Values of mean nearest-neighbour distance and surface energy for films that contain boron

For 18 films that contain boron, the table gives the mean nearest-neighbour distance and surface energy, all calculated in SevenNet at the SevenNet-l3i5 level.

| crystal | crystal structure | film | mean nearest-neighbour distance (Å) | surface energy (J/m²) |
|---|---|---|---|---|
| LuNi2B2C(100) | I4/mmm | 6.9 Å | 1.8193 | 1.83 |
| NiMo2B2(010) | Immm | 4.5 Å | 2.0077 | 2.52 |
| AlBN2(010) | Cm | 8.1 Å | 1.5741 | 1.37 |
| MgB2(10-11) | P6/mmm | 12.7 Å | 1.9477 | 1.57 |
| Al2B2SbAs3(010) | Cm | 7.4 Å | 2.1967 | 0.56 |
| Ba2CaB2O6(100) | C2/m | 12.6 Å | 1.7330 | 0.74 |
| Fe4B3(001) | C2/c | 11.1 Å | 1.9443 | 3.00 |
| CoNiB(010) | Ima2 | 4.9 Å | 1.9632 | 3.08 |
| Ca3BN3(110) | P4/mmm | 12.6 Å | 1.9040 | 0.53 |
| BAs(110) | zinc blende | 20.4 Å | 2.0665 | 1.01 |
| FeB4(001) | Pnnm | 4.5 Å | 1.7060 | 3.27 |
| NbB2(11-20) | P6/mmm | 6.2 Å | 1.9736 | 1.93 |
| AlInBSb3(010) | Cm | 8.3 Å | 2.4108 | 0.36 |
| MgFeB4(11-20) | P6/mmm | 9.0 Å | 1.9018 | 1.49 |
| FeB(001) | Pnma | 4.0 Å | 1.8743 | 2.55 |
| CoNiB2(010) | Amm2 | 5.7 Å | 1.9349 | 2.39 |
| ZrB2(11-20) | P6/mmm | 4.7 Å | 2.0027 | 2.58 |
| CoReB(100) | Pnma | 8.3 Å | 2.1476 | 3.27 |

Compare Ca3BN3(110) and FeB(001): almost the same mean nearest-neighbour distance, at 1.9040 Å and 1.8743 Å, but a surface energy of 0.53 J/m² against 2.55 J/m². Sorting by mean nearest-neighbour distance doesn't bring the surface energy into any clear order here. For the 3 crystals that contain aluminium, the mean surface energy comes to 0.76 J/m². The remaining crystals average 2.12 J/m².